For 10 point defects in crystals that contain silicon, the substitution energy and distance to the site's neighbours were calculated with r2SCAN using VASP, and the results are collected in the table below.

```
crystal,crystal structure,defect,substitution energy (eV),mean distance to neighbours (Å)
ZrSiO4,I4_1/amd,"Sb-doped, cell of 36 atoms",8.398,1.9224
Si5SnC6,Cm,"Ge-doped, cell of 36 atoms",1.137,2.0018
Zn2SiGeP4,I-4,"B-doped, cell of 32 atoms",1.376,2.0288
WSiC2,P6_3mc,"Ga-doped, cell of 32 atoms",0.942,2.0593
SiGe9,I-4m2,"P-doped, cell of 30 atoms",0.750,2.4185
SiGe3Sn2,P3m1,"Al-doped, cell of 24 atoms",-0.080,2.4629
V6SiAs,Pm-3,"Al-doped, cell of 32 atoms",1.657,2.6570
Zr3HfSi4S4,I4mm,"Cl-doped, cell of 24 atoms",0.829,2.7632
Ti7Nb3Si6,P-62m,"Zr-doped, cell of 32 atoms",-0.236,3.0602
BaSi2,P4_332,"La-doped, cell of 24 atoms",0.028,3.2939
```

At 3.2939 Å, the distance to the site's neighbours of La-doped BaSi2 exceeds that of every other entry, and at 1.9224 Å, the distance to the site's neighbours of Sb-doped ZrSiO4 is below all the rest. Taken as a whole, the table suggests that a lower substitution energy usually accompanies a larger distance to the site's neighbours. One departure from the trend involves Al-doped V6SiAs and Ga-doped WSiC2. The distance to the site's neighbours is 2.6570 Å for Al-doped V6SiAs and 2.0593 Å for Ga-doped WSiC2, whereas the substitution energy is 1.657 eV and 0.942 eV respectively, so the substitution energy of Al-doped V6SiAs is higher despite its larger distance to the site's neighbours. Energies are quoted for neutral defects and refer to atoms being exchanged with the pure elements.